This table holds calculated heat capacity at 300 K and Poisson's ratio for 16 crystals of space group P4/mmm. The method was PET-OMAD-S, run in UPET.

```
crystal  isobaric heat capacity at 300 K (J/(K·mol of atoms))  Poisson's ratio
BaSrCl4                                                 25.31           0.3512
NiCu                                                    23.75           0.3414
Ti2CN                                                   17.63           0.2222
LuTiN2                                                  20.46           0.1582
Ti2CuRu                                                 23.81           0.3208
NaAgCl2                                                 25.57           0.3541
ZrAl                                                    23.23           0.2836
InPt5P                                                  24.24           0.3719
LaYSe2                                                  24.84           0.3675
AlCuPt2                                                 23.88           0.3131
AlCuRh2                                                 23.35           0.3195
HfTiCN                                                  18.68           0.2178
AlPt5P                                                  24.04           0.3479
Ba2SeS                                                  24.91           0.2661
ZrHfN2                                                  19.76           0.2604
NbAlRu2                                                 22.94           0.2785
```

InPt5P has the highest Poisson's ratio in the table, at 0.3719. LuTiN2 has the lowest, at 0.1582. The heat capacity at 300 K tends to follow the Poisson's ratio. It is mostly higher where the Poisson's ratio is higher.

NiCu and Ba2SeS break the tendency. With 0.3414, the Poisson's ratio of NiCu is higher than the 0.2661 of Ba2SeS. Its heat capacity at 300 K, 23.75 J/(K·mol of atoms), is lower than the 24.91 J/(K·mol of atoms) of Ba2SeS. The mean Poisson's ratio is 0.2147 for the 4 crystals that contain nitrogen. It is 0.3263 for the remaining ones.